The table lists formation energy and transverse speed of sound for 10 crystals that contain cadmium, all calculated with SevenNet-l3i5 in SevenNet.

```
crystal,structure,formation energy (eV/atom),transverse speed of sound (km/s)
MgZn4CdO6,Cm,-1.5510,2.59
Cd4SiSnO8,F-43m,-1.4508,2.25
Cd2BiSbO6,R3,-1.2412,2.18
ZnCd3F8,Cmmm,-2.2546,2.16
MgZnCd2S4,P3m1,-0.8560,2.15
Mg2Cd2TeSe3,Pmm2,-0.8571,1.83
ZnCdHg2S4,Amm2,-0.4138,1.65
MgCd2Hg3S6,P3m1,-0.5112,1.64
CdCuO2,R3m,-0.6269,1.55
ScAlCdTe4,I-4,-0.6606,1.52
```

With −0.4138 eV/atom, ZnCdHg2S4 has the highest formation energy in the table, while ZnCd3F8 has the lowest, −2.2546 eV/atom. Crystals with a higher formation energy mostly have a lower transverse speed of sound, though not without exceptions. Compare ZnCdHg2S4 with ScAlCdTe4: ZnCdHg2S4 has the higher formation energy, −0.4138 eV/atom against −0.6606 eV/atom, and still its transverse speed of sound (1.65 km/s) is higher than that of ScAlCdTe4 (1.52 km/s). The 3 crystals that contain sulfur have a mean formation energy of −0.5937 eV/atom, the others one of −1.2346 eV/atom.